# Table of density of states near the Fermi level and maximum shift of a host atom for point defects in crystals that contain copper

For 17 point defects in crystals that contain copper, the density of states near the Fermi level and maximum shift of a host atom were calculated with PBEsol, using VASP 6.6.1, and are collected in the table.

| crystal | crystal structure | defect | DOS within 0.4 eV of the Fermi level (states/eV per atom) | max. shift of a host atom (Å) |
|---|---|---|---|---|
| Al4CuAu | I422 | Al-on-Au antisite, cell of 24 atoms | 0.302 | 0.102 |
| Ba2CuHgO4 | P4/mmm | Li interstitial, cell of 33 atoms | 0.230 | 1.417 |
| Cu3Pd | P4/mmm | Pd-on-Cu antisite (site 2 of 2), −2% biaxial strain in the (001) plane, cell of 32 atoms | 0.374 | 0.063 |
| MnAlCu2 | Heusler | Cu vacancy, cell of 31 atoms | 0.391 | 0.102 |
| AlCu3 | Cu3Au type | Cu-on-Al antisite, cell of 32 atoms | 0.290 | 0.017 |
| ScZrCu2 | P4/mmm | Zr vacancy, cell of 31 atoms | 0.972 | 0.170 |
| SrCuP | P6_3/mmc | P vacancy, cell of 23 atoms | 0.264 | 0.266 |
| Al5Cu4Ir | P4/m | Cu vacancy, cell of 29 atoms | 0.251 | 0.106 |
| Cu6PtRh | P-6m2 | Cu vacancy (site 2 of 2), cell of 23 atoms | 0.634 | 0.086 |
| NaCu4S4 | P-3m1 | Cu vacancy (4-fold site), cell of 35 atoms | 0.307 | 0.064 |
| Al2Cu | I4/mcm | N interstitial, cell of 25 atoms | 0.316 | 0.129 |
| Cu2AgPd | P4/mmm | Cu vacancy, cell of 31 atoms | 0.326 | 0.087 |
| AlCuIr | Pmmm | Al vacancy, cell of 23 atoms | 0.428 | 0.081 |
| Al3NiCuPt | I4/mmm | Al-on-Cu antisite, cell of 24 atoms | 0.253 | 0.113 |
| In4CuAg | I422 | Ag vacancy, cell of 23 atoms | 0.419 | 0.124 |
| CaCuO2 | P4/mmm | Ca vacancy, cell of 31 atoms | 0.325 | 0.139 |
| LuCu5 | I-4m2 | Lu-on-Cu antisite (6-fold site), −2% biaxial strain in the (001) plane, cell of 24 atoms | 0.395 | 0.195 |

The maximum shift of a host atom and the density of states near the Fermi level do not appear to be related in any clear way here. Of the listed crystals, the Zr vacancy in ScZrCu2 has the highest density of states near the Fermi level, at 0.972 states/eV per atom, and the Li interstitial in Ba2CuHgO4 the lowest, at 0.230 states/eV per atom. For the Cu vacancy in Cu6PtRh and the Cu vacancy in Cu2AgPd, the values of maximum shift of a host atom lie close together (0.086 Å, 0.087 Å), whereas those of density of states near the Fermi level do not (0.634 states/eV per atom, 0.326 states/eV per atom).